# Band gap, minimum optical phonon frequency and volume per atom for a set of crystals that contain oxygen

The table below lists the band gap, minimum optical phonon frequency and volume per atom of 11 crystals that contain oxygen, all calculated with PBEsol+SOC in the unnamed plane-wave code.

```
crystal,structure,band gap (eV),min. optical phonon at Γ (cm⁻¹),volume per atom (Å³)
TiO2,P4_2/nmc,2.5,-99.23,9.66
HfSiO4,I4_1/amd,5.4,135.56,10.76
HfO2,P4_2/nmc,4.6,73.97,10.95
ZrO2,P4_2/nmc,4.0,114.87,11.09
SnO2,P4_2/nmc,0.9,-36.12,11.40
Li2O,Pn-3m,2.7,-82.14,11.81
Cu2O,Pn-3m,0.5,67.91,12.55
WO3,ReO3 type,0.4,-275.52,13.70
BaZrO3,cubic perovskite,3.1,88.76,14.61
Ag2O,Pn-3m,0.0,42.81,17.36
In2O,Pn-3m,0.0,-85.88,21.12
```

On the whole, the minimum optical phonon frequency is higher where the band gap is larger, although the trend is not strict. Among the departures from this tendency is TiO2. Its band gap of 2.5 eV exceeds the 0.0 eV of Ag2O, whereas its minimum optical phonon frequency (-99.23 cm⁻¹) is lower than the 42.81 cm⁻¹ found for Ag2O. Of all entries, HfSiO4 shows the highest minimum optical phonon frequency and WO3 the lowest. Down the group, the series TiO2 -99.23 cm⁻¹, ZrO2 114.87 cm⁻¹, HfO2 73.97 cm⁻¹ gives a minimum optical phonon frequency that changes direction along the way.

The table reports imaginary phonon frequencies as negative numbers. Wherever such a value appears, the structure is not stable in the form that was computed.